Substitution energy, distance to the site's neighbours and change in volume per atom in point defects in crystals that contain phosphorus

For 8 point defects in crystals that contain phosphorus, the substitution energy, distance to the site's neighbours and change in volume per atom given below were calculated with SevenNet-0 using SevenNet.

| crystal | crystal structure | defect | substitution energy (eV) | mean distance to neighbours (Å) | change in volume (%) |
|---|---|---|---|---|---|
| Al5BP2N4 | P3m1 | Se-doped, cell of 48 atoms | 0.5 | 2.16 | 0.38 |
| AlP | zinc blende | Zn-doped, cell of 54 atoms | 0.8 | 2.39 | 0.17 |
| AlGa4In3P8 | Pm | Zn-doped, cell of 32 atoms | 0.4 | 2.40 | 0.05 |
| Al4SbP3 | Cm | Si-doped, cell of 32 atoms | 1.6 | 2.43 | 0.58 |
| Al2PN | C222 | Se-doped, +0.8% biaxial strain in the (110) plane, cell of 32 atoms | −0.6 | 2.45 | 0.32 |
| Ga4In2Sb5P | Pm | Hg-doped, cell of 24 atoms | 0.3 | 2.79 | −0.51 |
| La2PN | R-3m | Pr-doped, cell of 28 atoms | 0.1 | 2.82 | −0.33 |
| Th3YP8 | Pm | Se-doped, cell of 24 atoms | −1.3 | 3.09 | 2.31 |

The distance to the site's neighbours of these crystals shows no clear dependence on their change in volume per atom.

The defects are neutral, and their energies refer to atoms exchanged with the pure elements.